**Maximum shift of a host atom, defect formation energy and outward shift of the neighbours of zinc vacancies**

This entry lists 17 zinc vacancies together with their maximum shift of a host atom, defect formation energy and outward shift of the neighbours, which I obtained from MACE-MPA-0+D3(BJ) calculations in MACE.

| crystal | crystal structure | defect | max. shift of a host atom (Å) | defect formation energy (eV) | mean outward shift of neighbours (Å) |
|---|---|---|---|---|---|
| Zn2SiO4 | I-42d | Zn vacancy, cell of 27 atoms | 0.10 | 5.9 | 0.053 |
| Zn2CdO3 | P3m1 | Zn vacancy (site 2 of 2), cell of 23 atoms | 0.17 | 5.4 | 0.171 |
| LiNbZnO4 | P4_122 | Zn vacancy, cell of 27 atoms | 0.14 | 5.1 | 0.073 |
| CaZn5O6 | P3m1 | Zn vacancy (site 3 of 5), cell of 35 atoms | 1.18 | 4.8 | 0.464 |
| ZnSnO3 | R32 | Zn vacancy, cell of 39 atoms | 0.15 | 4.7 | 0.100 |
| ZnSiO3 | Imm2 | Zn vacancy, cell of 29 atoms | 0.25 | 4.1 | 0.081 |
| MgZn2O3 | P-3m1 | Zn vacancy, cell of 23 atoms | 0.12 | 4.0 | 0.096 |
| MgZnO2 | R-3m | Zn vacancy, cell of 27 atoms | 0.12 | 4.0 | 0.117 |
| Zn4CdS5 | R3m | Zn vacancy (site 4 of 4), cell of 29 atoms | 0.14 | 4.0 | -0.051 |
| Mg2ZnO3 | Immm | Zn vacancy, cell of 29 atoms | 0.13 | 3.7 | 0.097 |
| CdZnS2 | P3m1 | Zn vacancy, cell of 35 atoms | 0.23 | 3.0 | -0.056 |
| ZnHgSeS | R3m | Zn vacancy (next to 4 S), cell of 47 atoms | 0.46 | 2.9 | -0.078 |
| Zn2SeS | P-4m2 | Zn vacancy, cell of 31 atoms | 0.26 | 2.8 | -0.147 |
| Zn3CdSe2S2 | P3m1 | Zn vacancy (next to 4 Se), cell of 31 atoms | 0.17 | 2.7 | -0.157 |
| Zn6Te2Se3S | P3m1 | Zn vacancy (site 5 of 6), cell of 35 atoms | 0.19 | 2.6 | 0.025 |
| MgZn2Te3 | P3m1 | Zn vacancy (site 1 of 2), cell of 23 atoms | 0.22 | 2.0 | -0.176 |
| Zn3HgTe2Se2 | Pmm2 | Zn vacancy (site 3 of 3), cell of 31 atoms | 0.24 | 1.6 | -0.170 |

I see the outward shift of the neighbours and the defect formation energy rising together in most cases: a crystal with a larger outward shift of the neighbours usually has a higher defect formation energy. The Zn vacancy in MgZnO2 does not fit this: its outward shift of the neighbours is larger than that of the Zn vacancy in Zn2SiO4 (0.117 Å against 0.053 Å), yet its defect formation energy is lower (4.0 eV against 5.9 eV). For the 9 entries that contain oxygen, the mean outward shift of the neighbours comes to 0.139 Å, compared with -0.101 Å for all others.

The defect energies are for neutral defects, with atoms exchanged with the pure elements.